**Table of maximum zone-centre phonon frequency without LO shift, minimum direct gap, minimum optical phonon frequency and volume per atom: crystals that contain phosphorus**

For 10 crystals that contain phosphorus, the table shows maximum zone-centre phonon frequency without LO shift, minimum direct gap, minimum optical phonon frequency and volume per atom. These are results of PBEsol calculations run in VASP 6.6.1.

```
crystal	structure	max. phonon at Γ, no LO shift (cm⁻¹)	minimum direct gap (eV)	min. optical phonon at Γ (cm⁻¹)	volume per atom (Å³)
Sr2PI	R-3m	224	1.53	62.1	33.44
Ga4InP5	I-4	375	1.51	94.8	21.05
Al2In2AsP3	P3m1	428	1.31	43.7	23.47
ScAlAsP	Pmm2	366	1.25	75.8	24.08
Al2GaIn3As3P3	Cm	412	0.94	57.0	24.06
CaMg2BiP	P3m1	292	0.63	102.5	25.11
Al2SbP	P-4m2	384	0.52	91.3	24.56
Au4PF	P-43m	467	0.40	-25.2	21.90
KIn3P2Te2	P-4m2	302	0.37	11.2	32.99
Sr6BiPN2	Fm-3m	407	0.29	-44.5	26.54
```

- Sr2PI has the largest volume per atom in the table, at 33.44 Å³, and Ga4InP5 the smallest, at 21.05 Å³.
- A larger volume per atom tends to go with a lower maximum zone-centre phonon frequency without LO shift, though not in every case.
- Al2GaIn3As3P3 goes against this. Its volume per atom is larger than that of Ga4InP5 (24.06 Å³ against 21.05 Å³), yet its maximum zone-centre phonon frequency without LO shift is higher (412 cm⁻¹ against 375 cm⁻¹).

The table lists imaginary frequencies as negative values. Where one appears, the structure is not stable in this form.